## Results for films with (110) faces: electron affinity, ionisation energy and minimum direct gap

We calculated the electron affinity, ionisation energy and minimum direct gap of 13 films with (110) faces with HSE06, using VASP, and collected the results in this table. Before these calculations, all structures had been relaxed with PBE.

| crystal | crystal structure | film | electron affinity (eV) | ionisation energy (eV) | minimum direct gap (eV) |
|---|---|---|---|---|---|
| CsH(110) | CsCl type | 10.9 Å | 0.80 | 3.46 | 3.5 |
| C(110) | diamond | 11.4 Å, H-capped | 0.93 | 3.68 | 2.8 |
| YScN2(110) | P4/mmm | 14.2 Å | 2.71 | 3.77 | 1.1 |
| ScInN2(110) | P4/mmm | 4.6 Å | 3.56 | 4.20 | 1.3 |
| BaS(110) | rock salt | 9.1 Å | 1.43 | 4.52 | 3.1 |
| In2SbAs(110) | – | 9 Å, As at the surface | 4.00 | 5.10 | 1.1 |
| SiGe(110) | zinc blende | 5.9 Å, H-capped | 2.90 | 5.19 | 2.3 |
| InAs(110) | zinc blende | 17.5 Å | 4.31 | 5.20 | 0.9 |
| Al2PN(110) | – | 8 Å, N at the surface | 4.11 | 5.49 | 1.4 |
| CdTe(110) | zinc blende | 7.0 Å | 3.55 | 5.78 | 2.2 |
| AlAs(110) | zinc blende | 6.1 Å | 4.88 | 5.79 | 1.2 |
| GaN(110) | zinc blende | 4.8 Å | 4.01 | 6.32 | 2.7 |
| SiGeO4(110) | C222_1 | 15.2 Å | 3.78 | 9.59 | 5.9 |

On the whole, a higher ionisation energy goes along with a larger electron affinity in this table. Not every pair fits. The ionisation energy of SiGeO4(110) is higher than that of InAs(110) (9.59 eV against 5.20 eV), and still the electron affinity of SiGeO4(110) is smaller (3.78 eV against 4.31 eV). SiGeO4(110) comes out on top for ionisation energy with 9.59 eV, while CsH(110) sits at the bottom with 3.46 eV.